## Calculated mean nearest-neighbour distance, surface energy, work function and band gap for films with (11-20) faces

Calculations with r2SCAN in VASP give the mean nearest-neighbour distance, surface energy, work function and band gap of 9 films with (11-20) faces. The table collects the results.

| crystal | crystal structure | film | mean nearest-neighbour distance (Å) | surface energy (J/m²) | work function (eV) | band gap (eV) |
|---|---|---|---|---|---|---|
| Al2In(11-20) | CdI2 type | 6.0 Å | 2.8287 | 0.528 | 4.195 | 0.000 |
| NiCuSb2(11-20) | P-3m1 | 8.1 Å | 2.5125 | 0.834 | 4.596 | 0.000 |
| CaSiGe(11-20) | R3m | 7.8 Å | 2.5833 | 1.038 | 3.172 | 0.000 |
| Lu(11-20) | hcp | 8.6 Å | 3.3323 | 1.232 | 3.176 | 0.000 |
| CoNiSi4(11-20) | R-3m | 7.5 Å | 2.2984 | 1.712 | 5.069 | 0.000 |
| CoPtO2(11-20) | R-3m | 4.2 Å | 1.8827 | 1.763 | 4.797 | 0.000 |
| NbP(11-20) | WC type | 4.9 Å | 2.5002 | 2.363 | 4.366 | 0.000 |
| HfTaN2(11-20) | P-6m2 | 9.0 Å | 2.1311 | 2.505 | 4.210 | 0.000 |
| TaNbCN(11-20) | P3m1 | 7.5 Å | 2.0947 | 3.112 | 4.208 | 0.000 |

The mean nearest-neighbour distance and the surface energy tend to move in opposite directions. Where the mean nearest-neighbour distance is larger, the surface energy is mostly lower. Compare Lu(11-20) and NiCuSb2(11-20). The mean nearest-neighbour distance of Lu(11-20) is larger, at 3.3323 Å against 2.5125 Å. Yet its surface energy is higher: 1.232 J/m² against 0.834 J/m². Among these crystals, the surface energy of TaNbCN(11-20) is highest, namely 3.112 J/m². That of Al2In(11-20) is lowest, namely 0.528 J/m².